For 14 boron-doped crystals, the table gives substitution energy and distance to the site's neighbours as calculated with PBE in GPAW.

| crystal | crystal structure | defect | substitution energy (eV) | mean distance to neighbours (Å) |
|---|---|---|---|---|
| Al | P6_3/mmc | B-doped, cell of 36 atoms | 2.030 | 2.891 |
| Al3Ga | C2/m | B-doped, cell of 36 atoms | 1.851 | 2.825 |
| Hf3TaC4 | R-3m | B-doped, cell of 32 atoms | 1.174 | 2.339 |
| SiGe2Sn | P3m1 | B-doped, cell of 36 atoms | 1.248 | 2.219 |
| Si3Ge5 | P3m1 | B-doped, cell of 32 atoms | 0.965 | 2.179 |
| BeGeAs2 | R3m | B-doped, cell of 28 atoms | 1.230 | 2.161 |
| Ge | Ia-3 | B-doped, cell of 32 atoms | 0.961 | 2.149 |
| Si3Ge7 | R3m | B-doped, cell of 30 atoms | 0.931 | 2.145 |
| SiGe | R3m | B-doped, cell of 32 atoms | 0.957 | 2.131 |
| Si11Ge | C2 | B-doped, cell of 36 atoms | 0.753 | 2.077 |
| Si | diamond | B-doped, cell of 32 atoms | 0.673 | 2.075 |
| Si5Ge3C2 | R3m | B-doped, cell of 30 atoms | 1.150 | 2.064 |
| SiC | wurtzite | B-doped, +1.5% biaxial strain in the (0001) plane, cell of 36 atoms | 2.084 | 1.961 |
| TaSiC2 | P6_3mc | B-doped, cell of 32 atoms | 1.679 | 1.791 |

The distance to the site's neighbours is largest for B-doped Al (2.891 Å) and smallest for B-doped TaSiC2 (1.791 Å). Across the table, the distance to the site's neighbours and the substitution energy vary without a clear connection. A mean distance to the site's neighbours of 2.071 Å belongs to the 9 crystals that contain silicon. For the remaining crystals it is 2.473 Å.